Table of density and mean nearest-neighbour distance for crystals of space group Amm2

The following density and mean nearest-neighbour distance of 13 crystals of space group Amm2 were calculated with CP2K 2026.2 at the PBE level. The mean atomic mass needs no calculation of the crystal and is derived from the formula alone.

| crystal | mean atomic mass (u) | density (g/cm³) | mean nearest-neighbour distance (Å) |
|---|---|---|---|
| Pd3PtSi4 | 78.3 | 8.88 | 2.47 |
| Ca2TiSnO6 | 34.3 | 4.32 | 2.01 |
| BaCaZr2O6 | 45.6 | 5.07 | 2.17 |
| HfWO5 | 63.2 | 7.42 | 1.91 |
| SnPbO3 | 74.8 | 8.41 | 2.14 |
| Na3TaNb2O9 | 38.6 | 5.09 | 2.04 |
| Ca2ZnPt | 85.2 | 5.67 | 2.82 |
| Au4SiPbP4 | 114.7 | 9.15 | 2.38 |
| Hf2In3Au3 | 161.5 | 13.10 | 2.93 |
| B4AsP2N | 24.3 | 3.71 | 1.80 |
| Sc2Zr3Al3 | 55.6 | 4.45 | 2.99 |
| HfSnPb2O6 | 80.8 | 9.32 | 2.15 |
| KLaZr2O6 | 45.6 | 5.24 | 2.20 |

As a rule, though not strictly, densities and mean atomic masses rise together in this table. Compare Pd3PtSi4 with Ca2ZnPt: the density is 8.88 g/cm³ against 5.67 g/cm³, while the mean atomic mass is 78.3 u against 85.2 u, so the mean atomic mass of Pd3PtSi4 is lower despite its higher density. More room per atom makes Ca2ZnPt less dense than Pd3PtSi4 even though its atoms are heavier. The volumes per atom are 24.9 Å³ and 14.7 Å³, and density is the mean atomic mass divided by the volume per atom. The same deviation occurs for Na3TaNb2O9 and Sc2Zr3Al3. With a density of 5.09 g/cm³ against 4.45 g/cm³, Na3TaNb2O9 has the higher density, while its mean atomic mass (38.6 u) is lower than that of Sc2Zr3Al3 (55.6 u). Density equals mean atomic mass over volume per atom. The atoms of Sc2Zr3Al3 are heavier than those of Na3TaNb2O9, but they occupy more room (20.8 Å³ against 12.6 Å³), so Sc2Zr3Al3 is the less dense crystal. Among these crystals, the highest density belongs to Hf2In3Au3 and the lowest density to B4AsP2N. The mean density is 9.95 g/cm³ for the 3 crystals that contain hafnium and 6.00 g/cm³ for all others.